**Films with (010) faces that contain sulfur and their calculated band gap and surface energy**

For 11 films with (010) faces that contain sulfur, the band gap and surface energy given here were obtained from PBEsol calculations carried out with VASP.

```
crystal          crystal structure    film  band gap (eV)  surface energy (J/m²)
Hg2SeS(010)                     Cm   6.4 Å           1.19                   0.19
Ge5Te3S2(010)                   Cm   6.0 Å           0.51                   0.42
Pt3Se4S2(010)                 C2/m   5.6 Å           0.00                   1.05
GaBSO2(010)                   Ima2   9.0 Å           1.11                   0.48
Cu2SiSeS2(010)                Imm2  22.0 Å           0.33                   0.37
SnS(010)                      Pnma   8.1 Å           1.07                   0.42
Pb2TeS(010)                   C2/m  11.0 Å           0.17                   0.40
GeSn4Te2S3(010)                R3m   8.3 Å           0.78                   0.25
Zn5TeSeS3(010)                Imm2   3.9 Å           1.81                   0.35
Ga2S3(010)                      Cc   9.6 Å           1.91                   0.51
Ge3TeSeS(010)                   Cm   7.9 Å           0.73                   0.30
```

Of all the crystals in the table, Pt3Se4S2(010) shows the highest surface energy (1.05 J/m²) and Hg2SeS(010) the lowest (0.19 J/m²). The values give no clear sign that the surface energy depends on the band gap here.